For 7 films with (010) faces that contain tungsten we give the mean nearest-neighbour distance and surface energy. All values were computed with MACE-MPA-0 using MACE.

| crystal | crystal structure | film | mean nearest-neighbour distance (Å) | surface energy (J/m²) |
|---|---|---|---|---|
| Ag2W3(010) | Fmmm | 8.9 Å | 2.73 | 1.891 |
| CuWO4(010) | P2/c | 11.0 Å | 1.89 | 0.849 |
| NbWSi3Ge(010) | Amm2 | 4.6 Å | 2.55 | 1.568 |
| TaWSi2Ge2(010) | Amm2 | 4.6 Å | 2.58 | 1.362 |
| TiAl6W(010) | C2/m | 3.8 Å | 2.63 | 1.866 |
| WMo4(010) | Fmmm | 4.4 Å | 2.62 | 2.641 |
| NbW2Mo2(010) | Fmmm | 6.7 Å | 2.72 | 2.883 |

NbW2Mo2(010) has the highest surface energy in the table (2.883 J/m²) and CuWO4(010) the lowest (0.849 J/m²). On the whole, the mean nearest-neighbour distance is larger where the surface energy is higher. Compare NbWSi3Ge(010) with TaWSi2Ge2(010): the surface energy is 1.568 J/m² and 1.362 J/m² respectively, so NbWSi3Ge(010) has the higher surface energy, yet its mean nearest-neighbour distance is smaller (2.55 Å against 2.58 Å).